Calculated minimum direct gap, density and mean nearest-neighbour distance for crystals that contain arsenic

The table below lists 11 crystals that contain arsenic with their minimum direct gap, density and mean nearest-neighbour distance. All of these values come from PBE calculations run in GPAW 26.7.0.

```
crystal,structure,minimum direct gap (eV),density (g/cm³),mean nearest-neighbour distance (Å)
Li2Zn2AsP,R3m,0.9,4.129,2.513
Zr2As2S,P-3m1,0.6,5.030,2.650
AlAuAsCl,R3m,0.9,5.352,2.324
Al6AsP5,P-4m2,1.5,2.539,2.398
Ga3AsN4,P3m1,0.9,5.370,2.002
SrZn2As2,P-3m1,0.3,5.330,2.682
LiZnAs,half-Heusler,0.5,4.593,2.586
Al2AsP,Pmn2_1,1.4,2.988,2.409
LiMgAs,half-Heusler,1.6,2.946,2.689
GaAlAs2,C222,0.9,4.303,2.487
KAsF6,R-3,4.8,3.053,1.928
```

The minimum direct gap is largest for KAsF6 (4.8 eV) and smallest for SrZn2As2 (0.3 eV). If you sort by minimum direct gap, the density tends to drop as you go along. It is a tendency, not a strict rule. One pair that breaks the pattern is Ga3AsN4 and LiZnAs. The minimum direct gap of Ga3AsN4 is 0.9 eV and that of LiZnAs is 0.5 eV, yet the density of Ga3AsN4, 5.370 g/cm³, is higher than the 4.593 g/cm³ of LiZnAs. Look also at AlAuAsCl and Zr2As2S. Here AlAuAsCl has the larger minimum direct gap, 0.9 eV against 0.6 eV, while its density, at 5.352 g/cm³, is higher than that of Zr2As2S, which is 5.030 g/cm³.